Calculated with LDA in VASP 6.6.1, the elastic constant C44, shear modulus and mean nearest-neighbour distance of 12 crystals that contain lithium are collected in the table below.

| crystal | structure | C44 (GPa) | shear modulus (GPa) | mean nearest-neighbour distance (Å) |
|---|---|---|---|---|
| CaLi2 | cubic Laves | 8.7 | 8 | 3.1777 |
| Li2Y | cubic Laves | 7.8 | 9 | 3.0112 |
| LiBiF4 | R-3m | 32.0 | 21 | 2.1497 |
| Li2MgTl | Heusler | 43.4 | 22 | 2.8408 |
| LiPd2Sn | Heusler | 64.7 | 24 | 2.6844 |
| Li2AlAg | Heusler | 60.0 | 26 | 2.6333 |
| Li2Se | antifluorite | 31.5 | 29 | 2.5366 |
| Li2AuPd | Heusler | 58.6 | 30 | 2.5467 |
| LiAlAg2 | Heusler | 67.4 | 40 | 2.6707 |
| LiAlSe2 | R-3m | 32.0 | 42 | 2.5817 |
| LiAlCu2 | Heusler | 90.6 | 49 | 2.4918 |
| Li2TaSbO6 | R3 | 128.5 | 108 | 1.9488 |

As a rule, a larger mean nearest-neighbour distance goes with a lower shear modulus in this table, though not in every case. Not every pair follows this. For LiAlAg2, the mean nearest-neighbour distance is larger than for LiBiF4 (2.6707 Å against 2.1497 Å), but the shear modulus is higher (40 GPa against 21 GPa). Of all entries, CaLi2 has the largest mean nearest-neighbour distance, at 3.1777 Å, and Li2TaSbO6 the smallest, at 1.9488 Å.